The following table contains 7 crystals of space group P-3m1. For each, the lattice thermal conductivity at 300 K, Poisson's ratio and elastic constant C12 were computed with PBEsol in the unnamed plane-wave code.

| crystal | lattice thermal conductivity at 300 K (W/(m K)) | Poisson's ratio | C12 (GPa) |
|---|---|---|---|
| MgPb2SeS2 | 1 | 0.288 | 41.49 |
| Pb3SeS2 | 2 | 0.266 | 29.93 |
| Ba3SeS2 | 4 | 0.264 | 24.71 |
| Ba3Zr2TiO9 | 5 | 0.247 | 99.42 |
| Ba3HfSn2O9 | 5 | 0.243 | 92.04 |
| Ba3TiSn2O9 | 6 | 0.240 | 94.13 |
| Sr3SeS2 | 7 | 0.234 | 25.84 |

A higher lattice thermal conductivity at 300 K mostly goes together with a lower Poisson's ratio in this table. Among the crystals in the table, 4 contain sulfur. Their mean lattice thermal conductivity at 300 K is 4 W/(m K), while that of the rest is 5 W/(m K). The highest lattice thermal conductivity at 300 K in the table belongs to Sr3SeS2 (7 W/(m K)), the lowest to MgPb2SeS2 (1 W/(m K)).

These results do not demonstrate that all of the crystals can be made, and some exist only as hypothetical structures.